**Data on surface energy and mean nearest-neighbour distance for films that contain nickel**

The table below holds the surface energy and mean nearest-neighbour distance of 10 films that contain nickel, obtained from PET-OMat-S calculations performed in UPET 0.3.1.

| crystal | crystal structure | film | surface energy (J/m²) | mean nearest-neighbour distance (Å) |
|---|---|---|---|---|
| NiPtGe2(010) | P2_1/m | 5.4 Å | 1.148 | 2.3909 |
| Ni3Sn2Sb2(001) | C2/m | 15.3 Å | 0.678 | 2.5824 |
| Fe2CoNi(100) | I-4m2 | 7.0 Å | 2.442 | 2.4537 |
| NiW(110) | P4/mmm | 11.3 Å | 2.707 | 2.5843 |
| TaNi3(100) | Pmmn | 10.6 Å | 2.302 | 2.5137 |
| NiRuSi2(100) | Pmn2_1 | 7.5 Å | 1.813 | 2.3190 |
| Ni2PtRu3(100) | Pmma | 3.7 Å | 2.280 | 2.4667 |
| NiTe2(10-10) | CdI2 type | 13.3 Å | 0.417 | 2.5443 |
| Fe3Ni(010) | Cmmm | 3.9 Å | 2.336 | 2.4280 |
| NiPd(10-10) | R-3m | 3.9 Å | 1.692 | 2.4809 |

At the extremes of mean nearest-neighbour distance lie NiW(110), with 2.5843 Å, and NiRuSi2(100), with 2.3190 Å. No consistent trend connects the surface energy with the mean nearest-neighbour distance here.